Computed ionisation energy, band gap and electron affinity across single layers

The following table gives ionisation energy, band gap and electron affinity for each of 11 single layers, as calculated at the PBE level in GPAW 26.7.0. Structural relaxation had been done separately, with PBEsol, prior to the calculations reported here.

```json
[
  {"crystal": "NiI2O8", "ionisation energy (eV)": 7.83, "band gap (eV)": 0.97, "electron affinity (eV)": 6.9},
  {"crystal": "SnSeO4", "ionisation energy (eV)": 7.55, "band gap (eV)": 3.47, "electron affinity (eV)": 4.1},
  {"crystal": "MgCdBr4", "ionisation energy (eV)": 7.19, "band gap (eV)": 3.71, "electron affinity (eV)": 3.5},
  {"crystal": "MgZnBr4", "ionisation energy (eV)": 7.16, "band gap (eV)": 3.89, "electron affinity (eV)": 3.3},
  {"crystal": "ZrSnN2Cl2", "ionisation energy (eV)": 7.01, "band gap (eV)": 1.42, "electron affinity (eV)": 5.6},
  {"crystal": "MgHgBr4", "ionisation energy (eV)": 6.87, "band gap (eV)": 2.30, "electron affinity (eV)": 4.6},
  {"crystal": "Ge2IBr3", "ionisation energy (eV)": 5.85, "band gap (eV)": 2.13, "electron affinity (eV)": 3.7},
  {"crystal": "PtSe2", "ionisation energy (eV)": 5.69, "band gap (eV)": 1.41, "electron affinity (eV)": 4.3},
  {"crystal": "Hf3TeSe2S3", "ionisation energy (eV)": 5.50, "band gap (eV)": 0.51, "electron affinity (eV)": 5.0},
  {"crystal": "Bi6Te6SeS2", "ionisation energy (eV)": 5.38, "band gap (eV)": 0.91, "electron affinity (eV)": 4.5},
  {"crystal": "As2Te2Se", "ionisation energy (eV)": 4.68, "band gap (eV)": 0.85, "electron affinity (eV)": 3.8}
]
```

There is a general tendency for the band gap to be larger in crystals whose ionisation energy is higher. Against this trend, NiI2O8 has a higher ionisation energy than MgHgBr4 (7.83 eV versus 6.87 eV), and still the band gap of NiI2O8 is smaller: 0.97 eV against 2.30 eV.

The comparison of SnSeO4 with MgZnBr4 also runs against the tendency. Although the ionisation energy of SnSeO4 is higher (7.55 eV against 7.16 eV), its band gap of 3.47 eV is smaller than the 3.89 eV found for MgZnBr4. The highest ionisation energy in the table belongs to NiI2O8, at 7.83 eV, and the lowest to As2Te2Se, at 4.68 eV.